I ran r2SCAN+D3(BJ)-ATM calculations in the unnamed plane-wave code for 8 point defects in crystals that contain oxygen, and the table collects the resulting maximum atomic spin moment, gap between filled and empty levels and change in volume per atom.

| crystal | crystal structure | defect | max. spin moment of an atom (μB) | gap between filled and empty levels (eV) | change in volume (%) |
|---|---|---|---|---|---|
| ZrO2 | P4_2/nmc | Cd-doped, cell of 48 atoms | 0.23 | 0.000 | 0.8 |
| SnO2 | rutile | 12.5% P | 0.56 | 0.000 | 13.3 |
| MgSiO3 | Cmcm | B-doped, cell of 60 atoms | 0.50 | 0.459 | 1.1 |
| HgO | Pnma | Au-doped, cell of 32 atoms | 0.37 | 0.525 | -1.2 |
| CaTa4O11 | P6_322 | Zr-doped, cell of 32 atoms | 0.41 | 0.553 | 2.2 |
| Ba2LaRuO6 | P-1 | Se-doped, cell of 40 atoms | 1.81 | 0.912 | 3.6 |
| Y2O3 | Ia-3 | H-doped, cell of 40 atoms | 0.06 | 0.952 | 0.2 |
| MgAl2O4 | Cmcm | As-doped, cell of 70 atoms | 0.38 | 1.512 | 4.2 |

On the whole, the maximum atomic spin moment rises along with the change in volume per atom: where the change in volume per atom is larger, the maximum atomic spin moment is usually larger too. The trend does not hold everywhere. As-doped MgAl2O4 has a larger change in volume per atom than B-doped MgSiO3 (4.2 % vs. 1.1 %), and still its maximum atomic spin moment (0.38 μB) is smaller than that of B-doped MgSiO3 (0.50 μB). Of all the entries, Se-doped Ba2LaRuO6 comes out with the largest maximum atomic spin moment (1.81 μB) and H-doped Y2O3 with the smallest (0.06 μB).